**Basal-plane Drude plasma energy, volume per atom, c-axis product of resistivity and mean free path and basal-plane phonon-limited resistivity at 300 K of crystals that contain platinum**

Let me start with what is in the table: 8 crystals that contain platinum and their basal-plane Drude plasma energy, volume per atom, c-axis product of resistivity and mean free path and basal-plane phonon-limited resistivity at 300 K, each value from an unnamed-code calculation with PBEsol.

```
crystal            basal-plane Drude plasma energy (eV)  volume per atom (Å³)  c-axis product of resistivity and mean free path (×10⁻¹⁶ Ω m²)  basal-plane phonon-limited resistivity at 300 K (μΩ cm)
CuPt (R-3m)                                        7.93                  13.4                                                          14.476                                                        3
PtRhRu2 (I4/mmm)                                   8.85                  13.8                                                           3.716                                                        8
Pt2Rh (I4/mmm)                                     8.34                  14.5                                                           3.635                                                        9
Pt3Re (I4/mmm)                                     6.64                  14.7                                                          13.743                                                        8
PdPt2 (I4/mmm)                                     7.72                  14.8                                                           4.071                                                        9
AgPt (P4/nmm)                                      6.73                  15.7                                                          17.129                                                        9
PtSb (NiAs type)                                   6.59                  20.6                                                          11.338                                                       16
SrPtAs (P6_3/mmc)                                  5.66                  23.1                                                          71.890                                                       36
```

On the whole, volume per atom and basal-plane phonon-limited resistivity at 300 K go up together, in the sense that crystals whose volume per atom is larger mostly have a higher basal-plane phonon-limited resistivity at 300 K. One exception is Pt3Re against Pt2Rh: Pt3Re has the larger volume per atom (14.7 Å³ against 14.5 Å³), yet its basal-plane phonon-limited resistivity at 300 K is lower, 8 μΩ cm against 9 μΩ cm. If we look down the volume per atom column, SrPtAs has the largest volume per atom, 23.1 Å³, while CuPt has the smallest volume per atom, 13.4 Å³.